A table of crystals of four elements with their mean nearest-neighbour distance, formation energy and density

The following table holds 14 crystals of four elements. For each of them the mean nearest-neighbour distance, formation energy and density were calculated with PBEsol, and the program used was GPAW.

```
crystal      structure  mean nearest-neighbour distance (Å)  formation energy (eV/atom)  density (g/cm³)
MgGe2SnO7           C2                               1.8221                       -1.91            4.908
RbInCu2O4         Amm2                               1.9938                       -0.72            5.939
ZrNbMo2N4         Cmmm                               2.1691                       -0.93            8.589
TaWCN             P3m1                               2.1971                       -0.52           15.402
Zr2NbCN2          I4mm                               2.2250                       -1.41            7.540
Sr2HfPbO6        Fm-3m                               2.2324                       -2.54            7.565
LiVCu2S4         P-42m                               2.2447                       -0.78            3.095
CoNiAsP           Pmm2                               2.3184                       -0.41            7.277
Pd2Ru2Si3Ge         Pm                               2.4264                       -0.58            8.359
Al3CuPtRh         Pmmm                               2.4673                       -0.42            7.644
Zr3Al3PdIr2      P-62m                               2.6562                       -0.89            9.139
MnFe2PdPt2      P4/mmm                               2.6590                       -0.13           13.401
Li4Zn3GaAg8      Pm-3m                               2.6873                       -0.20            7.990
Zn2Cd2SnTe5         Cc                               2.6932                       -0.28            5.755
```

If we compare two crystals, the one with the higher formation energy will in most cases also have the larger mean nearest-neighbour distance. RbInCu2O4 and Sr2HfPbO6 go against the tendency. Although the formation energy of RbInCu2O4 is higher (-0.72 eV/atom versus -2.54 eV/atom), its mean nearest-neighbour distance is smaller than that of Sr2HfPbO6 (1.9938 Å versus 2.2324 Å). Averaged over the 3 crystals that contain oxygen, the formation energy is -1.72 eV/atom, compared with -0.60 eV/atom for the remaining crystals. Of all the crystals in the table, MnFe2PdPt2 has the highest formation energy, -0.13 eV/atom, and Sr2HfPbO6 the lowest, -2.54 eV/atom.